# Volume per atom, density and formation energy of crystals of space group Pmmn

This table gives calculated values of the volume per atom, density and formation energy for 10 crystals of space group Pmmn, obtained with MACE-MPA-0 in MACE. The mean atomic masses are determined by the formulas, not by the calculations.

```
crystal  volume per atom (Å³)  mean atomic mass (u)  density (g/cm³)  formation energy (eV/atom)
TiAl2N3                   8.9                 23.98              4.5                       -1.35
MgCu2O3                  10.4                 33.23              5.3                       -1.38
Nb3CN2                   11.2                 53.12              7.9                       -0.81
Ni4SiGe                  11.4                 55.91              8.1                       -0.39
CaMgO2                   11.9                 24.10              3.4                       -2.89
IrRu                     14.1                146.64             17.3                       -0.04
Cu3Sb                    15.0                 78.10              8.6                        0.07
AlInSe2                  24.7                 74.94              5.0                       -0.58
InSb                     28.1                118.29              7.0                        0.01
Pb2SeS                   28.8                131.36              7.6                       -0.56
```

No crystal in the table exceeds the volume per atom of Pb2SeS, which is 28.8 Å³, and none falls below that of TiAl2N3, which is 8.9 Å³. Crystals with a higher mean atomic mass tend to have a larger volume per atom. The tendency does not hold for Nb3CN2 and CaMgO2. The mean atomic mass of Nb3CN2, 53.12 u, is higher than that of CaMgO2, 24.10 u, but its volume per atom, 11.2 Å³, is smaller than the 11.9 Å³ of CaMgO2. Another exception is IrRu. Its mean atomic mass of 146.64 u is higher than the 74.94 u of AlInSe2, yet its volume per atom, 14.1 Å³, is smaller than that of AlInSe2 (24.7 Å³).